Calculated volume per atom and density for 11 crystals of space group P6/mmm that contain iodine (PBE, VASP). The mean atomic mass is not a calculated result but follows from the formula.

```
crystal	volume per atom (Å³)	density (g/cm³)	mean atomic mass (u)
Hg2SbI	39.61	6.81	162.5
Ta2SiI2	33.41	6.40	128.8
PbI3	43.51	5.61	147.0
NbSe2I	32.87	4.77	94.4
KPrI4	52.37	3.63	114.6
Ca2HfI	44.49	3.60	96.4
Li2HgI4	47.66	3.59	103.2
KI2	45.99	3.52	97.6
AgSn2SeI3	63.89	2.99	115.0
Ca2SeI2	47.35	2.90	82.6
CaI	50.63	2.74	83.5
```

There is a general tendency here for a higher density to go with a smaller volume per atom. The trend fails for KPrI4 and KI2. Although the density of KPrI4 is higher (3.63 g/cm³, against 3.52 g/cm³), its volume per atom is larger, at 52.37 Å³ against 45.99 Å³. KPrI4 is the denser of the two even though its volume per atom is larger. The reason is its heavier atoms: a mean atomic mass of 114.6 u against 97.6 u for KI2. The largest volume per atom in the table is that of AgSn2SeI3 (63.89 Å³), the smallest that of NbSe2I (32.87 Å³).

Densities from PBE are usually slightly too low, since its volumes come out slightly too large.